# Calculated maximum atomic spin moment and gap between filled and empty levels of point defects in crystals that contain nickel

We calculated the maximum atomic spin moment and gap between filled and empty levels of 9 point defects in crystals that contain nickel with r2SCAN, using the unnamed plane-wave code, and list them in the following table.

<table>
<tr><th>crystal</th><th>crystal structure</th><th>defect</th><th>max. spin moment of an atom (μB)</th><th>gap between filled and empty levels (eV)</th></tr>
<tr><td>NiSnF6</td><td>R-3</td><td>In-doped, cell of 32 atoms</td><td>1.941</td><td>0.0</td></tr>
<tr><td>FeNiSb</td><td>R3m</td><td>Fe vacancy, cell of 23 atoms</td><td>3.317</td><td>0.0</td></tr>
<tr><td>NiO</td><td>rock salt</td><td>3.7% Au</td><td>1.700</td><td>0.0</td></tr>
<tr><td>ScNiSb</td><td>half-Heusler</td><td>Sb vacancy, cell of 47 atoms</td><td>0.054</td><td>0.0</td></tr>
<tr><td>NiMoO4</td><td>P2/c</td><td>Cu-doped, cell of 24 atoms</td><td>1.649</td><td>0.4</td></tr>
<tr><td>TiNiO3</td><td>R-3</td><td>N-doped, cell of 40 atoms</td><td>1.654</td><td>0.4</td></tr>
<tr><td>Mg6NiO8</td><td>Fm-3m</td><td>Li interstitial, cell of 61 atoms</td><td>0.839</td><td>0.7</td></tr>
<tr><td>Na2NiO2</td><td>Immm</td><td>Cu-doped, cell of 35 atoms</td><td>0.616</td><td>1.0</td></tr>
<tr><td>MnNiO3</td><td>R-3</td><td>O interstitial, cell of 41 atoms</td><td>2.426</td><td>1.5</td></tr>
</table>

The Fe vacancy in FeNiSb has the largest maximum atomic spin moment (3.317 μB) and the Sb vacancy in ScNiSb the smallest maximum atomic spin moment (0.054 μB). The table shows no clear relation between maximum atomic spin moment and gap between filled and empty levels.